The following table summarises calculated minimum optical phonon frequency, maximum zone-centre phonon frequency without LO shift and Debye temperature for 17 crystals of space group Pmm2, obtained with PET-OMat-S in UPET.

| crystal | min. optical phonon at Γ (cm⁻¹) | max. phonon at Γ, no LO shift (cm⁻¹) | elastic Debye temperature (K) |
|---|---|---|---|
| Nb3Co2NiRu6 | 97 | 220.7 | 441 |
| Ga4BiSbAs2 | 44 | 224.0 | 247 |
| MnCoNiPt | 110 | 232.2 | 353 |
| Co3Ni2Pd3 | 60 | 236.1 | 380 |
| NiCuIrRu | 116 | 241.3 | 407 |
| Fe2Ni3Pt3 | 81 | 241.4 | 348 |
| In4BiSb2P | 26 | 250.1 | 187 |
| CoCuRu2 | 116 | 256.7 | 426 |
| MgMnTeSe | 57 | 258.1 | 191 |
| MnCo2Ni4Pt | 117 | 267.2 | 412 |
| Fe2Co2Ni3Pd | 135 | 267.2 | 444 |
| GaTlAsP | 43 | 293.5 | 241 |
| ZrNbSiGe | 27 | 339.4 | 315 |
| TaGaCd2P4 | 40 | 389.4 | 216 |
| TaVMo2P4 | 84 | 413.2 | 537 |
| NbW3C2N2 | 153 | 714.7 | 623 |
| TiWO5 | 36 | 959.5 | 494 |

The two ends of the range in Debye temperature are marked by NbW3C2N2, with 623 K, and by In4BiSb2P, with 187 K. On the whole, the minimum optical phonon frequency follows the Debye temperature, with crystals of higher Debye temperature mostly showing a higher minimum optical phonon frequency. A counterexample is provided by TiWO5, whose Debye temperature of 494 K is higher than the 353 K of MnCoNiPt, while its minimum optical phonon frequency of 36 cm⁻¹ is lower than that of MnCoNiPt, which is 110 cm⁻¹. The 3 crystals that contain gallium have a mean Debye temperature of 235 K, while the mean for the remaining crystals is 397 K.